### Screening results: gap between filled and empty levels and maximum atomic spin moment for point defects in crystals that contain oxygen

Here are 9 point defects in crystals that contain oxygen with their gap between filled and empty levels and maximum atomic spin moment. Every value was computed with LAK, and the runs were done in VASP. Structural relaxation was done in a separate step with r2SCAN, ahead of these calculations.

```
crystal,crystal structure,defect,gap between filled and empty levels (eV),max. spin moment of an atom (μB)
ZnO,zinc blende,"As-doped, cell of 32 atoms",0.0,0.272
Ta2O5,Cmmm,25% Sn,0.0,0.149
AgReO4,I4_1/a,"W-doped, cell of 24 atoms",0.0,0.162
BaO,rock salt,"Ba vacancy, cell of 31 atoms",0.0,0.258
YNbO4,C2/c,"Y vacancy, cell of 23 atoms",0.1,0.494
LuScTa2O8,P2,"Ta vacancy (site 1 of 2), cell of 23 atoms",0.4,0.223
Mg2ZnO3,P-6m2,"Au-doped, cell of 48 atoms",1.0,0.485
Y2TaNbO8,C2,6.25% P,1.3,0.345
MgZrTiO5,Amm2,5% N,1.6,0.567
```

At the top of the range, the maximum atomic spin moment of MgZrTiO5 with 5% N is largest, at 0.567 μB. At the bottom sits Ta2O5 with 25% Sn, with 0.149 μB. The maximum atomic spin moment and the gap between filled and empty levels follow each other fairly well. A larger maximum atomic spin moment usually means a larger gap between filled and empty levels.

Compare As-doped ZnO with the Ta vacancy in LuScTa2O8: the maximum atomic spin moment is larger for As-doped ZnO (0.272 μB against 0.223 μB), while the gap between filled and empty levels is smaller (0.0 eV against 0.4 eV). The same happens with the Y vacancy in YNbO4 and Y2TaNbO8 with 6.25% P. Although the Y vacancy in YNbO4 has the larger maximum atomic spin moment of the two (0.494 μB versus 0.345 μB), its gap between filled and empty levels is smaller, with 0.1 eV for the Y vacancy in YNbO4 against 1.3 eV for Y2TaNbO8 with 6.25% P. The mean maximum atomic spin moment is 0.239 μB among the 3 crystals that contain tantalum and 0.373 μB among the rest.